Properties of films with (110) faces: minimum direct gap, ionisation energy and electron affinity

For 10 films with (110) faces, the minimum direct gap, ionisation energy and electron affinity were calculated with optB88-vdW, using SIESTA 5.4.2, and are collected in the table. The geometries used here were obtained from an earlier relaxation with PBE.

```
crystal      crystal structure             film  minimum direct gap (eV)  ionisation energy (eV)  electron affinity (eV)
YNbO4(110)                C2/c            4.8 Å                     3.81                   6.307                     2.6
SiO2(110)                  I-4            6.3 Å                     3.50                   8.325                     4.8
ScAuGe(110)       half-Heusler            4.4 Å                     0.48                   4.084                     3.7
LiGaS2(110)              I-42d            4.0 Å                     3.23                   6.503                     3.4
SiGeO4(110)             C222_1           10.2 Å                     3.96                   8.550                     4.7
SiC(110)           zinc blende  6.2 Å, H-capped                     2.64                   5.408                     2.8
TiPtSi(110)       half-Heusler           10.4 Å                     0.16                   4.055                     3.9
Ca3BN3(110)             P4/mmm           10.1 Å                     0.91                   2.662                     1.8
MgHfN2(110)              I-42d            8.6 Å                     1.36                   3.883                     2.6
HgTe(110)          zinc blende            7.1 Å                     1.01                   5.137                     4.1
```

Crystals with a larger minimum direct gap mostly have a higher ionisation energy as well. One exception is given by Ca3BN3(110) and TiPtSi(110), with values of minimum direct gap of 0.91 eV and 0.16 eV and values of ionisation energy of 2.662 eV and 4.055 eV. Here the crystal with the larger minimum direct gap, Ca3BN3(110), has the lower ionisation energy. A second departure is seen between MgHfN2(110) and ScAuGe(110). The minimum direct gap is larger for MgHfN2(110) (1.36 eV) than for ScAuGe(110) (0.48 eV), whereas the ionisation energy is lower for MgHfN2(110) (3.883 eV) than for ScAuGe(110) (4.084 eV). The mean minimum direct gap is 3.76 eV for the 3 crystals that contain oxygen and 1.40 eV for all others. Of the listed crystals, SiGeO4(110) has the largest minimum direct gap, at 3.96 eV, and TiPtSi(110) the smallest, at 0.16 eV.